### Computed values of formation energies for crystals that contain tantalum

For this report I calculated the formation energies of 8 crystals that contain tantalum with PBEsol, using Quantum ESPRESSO, and the results are collected in the table. The mean atomic mass in the table is not a result of my calculations. It follows directly from the formula of each crystal.

| crystal | formation energy (eV/atom) | mean atomic mass (u) |
|---|---|---|
| TaNbSi2C4 (P3m1) | 0.033 | 47 |
| ZrTa4W3C8 (R3m) | −0.384 | 91 |
| TaNb3C4 (Pm-3m) | −0.658 | 63 |
| Ta3As2P (Imm2) | −0.732 | 121 |
| Li2TaNbS6 (R3) | −1.061 | 48 |
| TiTa2NbN4 (Pmm2) | −1.433 | 70 |
| K2TaNbO6 (R3m) | −2.683 | 45 |
| KTaO3 (C2/m) | −2.702 | 54 |

Of all the crystals in the table, TaNbSi2C4 has the highest formation energy (0.033 eV/atom) and KTaO3 the lowest (−2.702 eV/atom). As far as this table shows, the formation energy does not follow the mean atomic mass in any obvious way. For the 3 crystals that contain carbon, I got a mean formation energy of −0.336 eV/atom, compared with −1.722 eV/atom for all other crystals in the table.